# Computed electron affinity, ionisation energy and band gap of films that contain lithium

The following table summarizes calculated electron affinity, ionisation energy and band gap for 6 films that contain lithium. The calculations employed rSCAN as implemented in GPAW 26.7.0. The crystal structures entering these calculations had been optimized with PBEsol.

| crystal | crystal structure | film | electron affinity (eV) | ionisation energy (eV) | band gap (eV) |
|---|---|---|---|---|---|
| LiGaS2(10-10) | P-3m1 | 18.3 Å | 4.97 | 6.669 | 1.703 |
| LiAlO2(001) | P4_12_12 | 9.4 Å | 2.20 | 6.685 | 4.487 |
| LiH(110) | rock salt | 4.2 Å | 1.24 | 4.221 | 2.977 |
| LiSbBr2F2(100) | Pmn2_1 | 7.8 Å | 3.48 | 7.001 | 3.525 |
| BaLiTeF(100) | P4/nmm | 8.9 Å | 1.71 | 4.101 | 2.389 |
| LiCl(110) | rock salt | 5.4 Å | 1.44 | 6.709 | 5.271 |

- The ionisation energy ranges from 4.101 eV for BaLiTeF(100) to 7.001 eV for LiSbBr2F2(100).
- With some exceptions, the crystals with a larger band gap also show a higher ionisation energy.
- This tendency is not without exceptions. Although LiAlO2(001) has the larger band gap (4.487 eV against 3.525 eV for LiSbBr2F2(100)), its ionisation energy of 6.685 eV is lower than that of LiSbBr2F2(100), 7.001 eV.